Listed below are 11 films that contain antimony together with their work function, mean nearest-neighbour distance and density of states near the Fermi level. All values were obtained from PBE calculations performed in VASP.

```
crystal,crystal structure,film,work function (eV),mean nearest-neighbour distance (Å),DOS within 0.2 eV of the Fermi level (states/eV per atom)
Ni2Sb3P(100),–,"10 Å, P at the surface",4.9,2.39,0.4
PdSbS(001),P2_13,6.3 Å,4.8,2.47,0.5
Cu2Sb(001),–,"12 Å, Sb at the surface",4.5,2.62,0.4
Cr3Sb2P(10-10),–,"10 Å, P at the surface",4.6,2.62,0.6
MnSb(10-10),NiAs type,3.5 Å,4.5,2.68,0.5
PtSb(10-10),NiAs type,11.0 Å,4.5,2.75,0.5
LaPd2Sb2(100),P4/nmm,4.7 Å,4.2,2.75,0.6
GaSb(100),I-4m2,13.9 Å,4.2,2.84,0.4
Mg2Sb3(11-20),P-3m1,7.2 Å,4.5,2.88,0.5
SnSb(100),P4/mmm,9.3 Å,4.1,3.04,0.6
Ba2AlSb(010),–,"10 Å, Sb at the surface",2.8,3.16,0.9
```

As a tendency, the mean nearest-neighbour distance is smaller for crystals whose work function is larger. One case that departs from this is Mg2Sb3(11-20), whose work function of 4.5 eV exceeds the 4.2 eV of LaPd2Sb2(100), while its mean nearest-neighbour distance of 2.88 Å is larger than the 2.75 Å of LaPd2Sb2(100). Within the table, the work function is largest for Ni2Sb3P(100), at 4.9 eV, and smallest for Ba2AlSb(010), at 2.8 eV.